Results for crystals of three elements: density, transverse speed of sound and bulk modulus

We calculated the density, transverse speed of sound and bulk modulus of 7 crystals of three elements with PET-MAD-S 1.6. The runs were done in UPET 0.3.1. The table below collects the results.

| crystal | density (g/cm³) | transverse speed of sound (km/s) | bulk modulus (GPa) |
|---|---|---|---|
| SnPb6Se7 (R-3m) | 7.7 | 1.702 | 47.30 |
| SrSnSe2 (Imma) | 5.2 | 2.346 | 47.52 |
| CaAu2Sn2 (C2/m) | 9.1 | 1.348 | 68.76 |
| Ca3PbF8 (Pm-3m) | 4.6 | 2.858 | 80.88 |
| Hf4CdPt (C2/m) | 13.9 | 1.778 | 120.16 |
| GaB2P3 (P3m1) | 3.6 | 5.213 | 126.36 |
| TaV3C4 (Pm-3m) | 8.2 | 4.258 | 248.37 |

Crystals with a higher transverse speed of sound tend to have a higher bulk modulus. The trend is not strict. SnPb6Se7 and CaAu2Sn2 run against this trend. SnPb6Se7 has the higher transverse speed of sound (1.702 km/s against 1.348 km/s). Yet its bulk modulus is lower (47.30 GPa against 68.76 GPa).